**Crystals that contain vanadium: band gaps**

Calculations with HSE06 in Quantum ESPRESSO provide the band gaps of the 14 crystals that contain vanadium gathered in the table below. All structures had first been relaxed with r2SCAN, and the present calculations were carried out on these relaxed structures. Of the quantities in the table, only the mean atomic mass is not a calculated result, being given by the formula of each crystal.

```
crystal,structure,mean atomic mass (u),band gap (eV)
Li3VO4,Pnma,16.97,5.6
LaVO4,I4_1/amd,42.31,4.5
MgV2ZnF10,C2,27.25,3.3
VZnF5,C2/c,30.19,3.3
MgVF5,C2/c,24.32,3.3
TaVO5,P2_1/m,44.56,2.9
V2MoO8,Cmm2,29.62,2.2
Ta2NbVO10,Pm,47.55,2.0
Li2NbVO6,Fm-3m,25.37,1.7
K2NbVO6,Fm-3m,31.80,1.7
VCoSi,half-Heusler,45.99,1.4
NbVAg2O6,Fm-3m,45.56,1.4
VIrSi,half-Heusler,90.42,1.1
TaNb2VN4,Pmm2,59.22,0.0
```

Of the crystals listed, Li3VO4 has the largest band gap, 5.6 eV, and TaNb2VN4 the smallest, at 0.0 eV. Comparing the mean atomic mass with the band gap, one finds that a higher mean atomic mass goes with a smaller band gap in most of the table. A departure from this tendency is seen for LaVO4 and Li2NbVO6. Of the two, LaVO4 has the higher mean atomic mass, 42.31 u compared with 25.37 u, whereas its band gap, 4.5 eV, is larger than the 1.7 eV of Li2NbVO6. A mean band gap of 1.4 eV is found for the 5 crystals that contain niobium, and of 3.1 eV for the rest.

A calculation of this kind cannot decide whether a crystal can be made, and some of the crystals here exist only on paper.